Crystals that contain potassium: shear modulus, band gap and mean nearest-neighbour distance

This table holds shear modulus, band gap and mean nearest-neighbour distance for 10 crystals that contain potassium, all calculated in VASP 6.6.1 at the PBEsol level.

```
crystal,shear modulus (GPa),band gap (eV),mean nearest-neighbour distance (Å)
CsK3Au4 (Im-3m),9,0.0,3.43
KBa (CsCl type),2,0.0,4.39
KSr2AsBr2 (P-6m2),14,0.6,3.17
KHgS (C2/m),11,1.0,2.82
K2CuP (Cmcm),12,1.1,2.76
RbKS3 (Cmc2_1),10,1.3,2.53
KNaH2 (P4/mmm),14,2.3,2.63
KLiI2 (P4/mmm),8,3.4,3.29
K2HCl (P4/mmm),10,3.5,3.03
RbKBr2 (P4/mmm),7,4.2,3.36
```

As a rule, the shear modulus is lower in crystals whose mean nearest-neighbour distance is larger. An exception: KSr2AsBr2 has a larger mean nearest-neighbour distance than RbKS3 (3.17 Å, 2.53 Å), while its shear modulus of 14 GPa is higher than the 10 GPa of RbKS3.